**Calculated Fermi velocity and density of states near the Fermi level of crystals of three elements**

We calculated the Fermi velocity and density of states near the Fermi level of 11 crystals of three elements with LDA, using VASP 6.6.1, and the results are collected in the following table.

| crystal | mean Fermi velocity (×10⁵ m/s) | DOS within 0.2 eV of the Fermi level (states/eV per atom) |
|---|---|---|
| MgGeSb2 (R3m) | 3.944 | 0.36 |
| ZrTiGe (R3m) | 2.199 | 0.49 |
| TaMoC2 (P-6m2) | 3.745 | 0.49 |
| LiAlAu2 (Heusler) | 13.029 | 0.24 |
| ZrTaSi2 (Pmmm) | 5.623 | 0.53 |
| Ti2SiSn (P-6m2) | 3.901 | 0.82 |
| RuWN2 (P3m1) | 3.823 | 0.55 |
| MgHfSb2 (R-3m) | 5.986 | 0.33 |
| ScPd2Sn (Heusler) | 4.855 | 0.48 |
| AlNi2Mo (Heusler) | 3.339 | 0.81 |
| AlNi2Ru (Heusler) | 1.405 | 1.47 |

The highest density of states near the Fermi level in the table is that of AlNi2Ru, at 1.47 states/eV per atom, whereas LiAlAu2, at 0.24 states/eV per atom, has the lowest. For most of the crystals, a higher density of states near the Fermi level goes together with a lower Fermi velocity.

An exception is Ti2SiSn: its density of states near the Fermi level (0.82 states/eV per atom) is higher than that of ZrTiGe (0.49 states/eV per atom), yet its Fermi velocity (3.901 ×10⁵ m/s) is higher than that of ZrTiGe (2.199 ×10⁵ m/s). The mean density of states near the Fermi level is 0.84 states/eV per atom for the 3 crystals that contain aluminium and 0.51 states/eV per atom for the rest of the set.